Here I collect 7 point defects in crystals that contain germanium together with their outward shift of the neighbours and maximum shift of a host atom. All values come from my own Tersoff calculations in LAMMPS.

```
crystal  crystal structure                                                                      defect  mean outward shift of neighbours (Å)  max. shift of a host atom (Å)
Si2Ge                   Cm                                  Si vacancy (site 6 of 8), cell of 23 atoms                                  0.13                          0.229
SiGe                  Imm2                 Si-on-Ge antisite (next to 3 Ge and 1 Si), cell of 32 atoms                                 -0.03                          0.034
Si3Ge                 Pmm2  Si-on-Ge antisite, +1% biaxial strain in the (100) plane, cell of 32 atoms                                 -0.03                          0.035
SiGe3                  R3m                 Si-on-Ge antisite (next to 3 Ge and 1 Si), cell of 28 atoms                                 -0.03                          0.034
Si5Ge3                Cmm2                        Ge vacancy (next to 1 Ge and 3 Si), cell of 31 atoms                                  0.17                          0.202
Si7Ge5                P3m1                                  Si vacancy (site 4 of 7), cell of 47 atoms                                  0.20                          0.213
Si7Ge                   Cm                           Ge-on-Si antisite (site 3 of 7), cell of 32 atoms                                  0.03                          0.035
```

As a rough rule, the larger the outward shift of the neighbours, the larger the maximum shift of a host atom, with some exceptions. I would point to the Ge vacancy in Si5Ge3 and the Si vacancy in Si2Ge as a case that goes against this. Although the Ge vacancy in Si5Ge3 has the larger outward shift of the neighbours (0.17 Å, compared with 0.13 Å), its maximum shift of a host atom (0.202 Å) is smaller than that of the Si vacancy in Si2Ge (0.229 Å).